Here are 7 films that contain gold with their work function and density of states near the Fermi level. Every value comes from a PBE+D3(BJ) calculation in VASP. The crystal structures were relaxed beforehand with PBEsol, a different method from the one used here.

| crystal | crystal structure | film | work function (eV) | DOS within 0.2 eV of the Fermi level (states/eV per atom) |
|---|---|---|---|---|
| Cu2AuO6(001) | – | 7 Å, Cu at the surface | 6.8 | 1.8 |
| Ag2AuO6(001) | – | 7 Å, Ag at the surface | 6.5 | 1.5 |
| AuO2(001) | – | 7 Å, Au at the surface | 6.4 | 1.1 |
| LiAuAsCl(010) | Pmmn | 9.5 Å | 4.6 | 0.2 |
| CuAuSb2(10-10) | P-3m1 | 14.9 Å | 4.4 | 0.3 |
| AuSn2Sb2(100) | Aea2 | 13.1 Å | 4.2 | 0.4 |
| Ga4In2Au3(0001) | P-3m1 | 10.8 Å | 4.0 | 0.4 |

Crystals with a larger work function tend to have a higher density of states near the Fermi level as well, though not in every case. LiAuAsCl(010) breaks this: its work function is larger than that of Ga4In2Au3(0001), 4.6 eV against 4.0 eV, yet its density of states near the Fermi level is lower, 0.2 states/eV per atom against 0.4 states/eV per atom.

Cu2AuO6(001) has the largest work function in the table, 6.8 eV, while Ga4In2Au3(0001) has the smallest, 4.0 eV. The 3 crystals that contain oxygen have a mean work function of 6.6 eV. For the others it is 4.3 eV.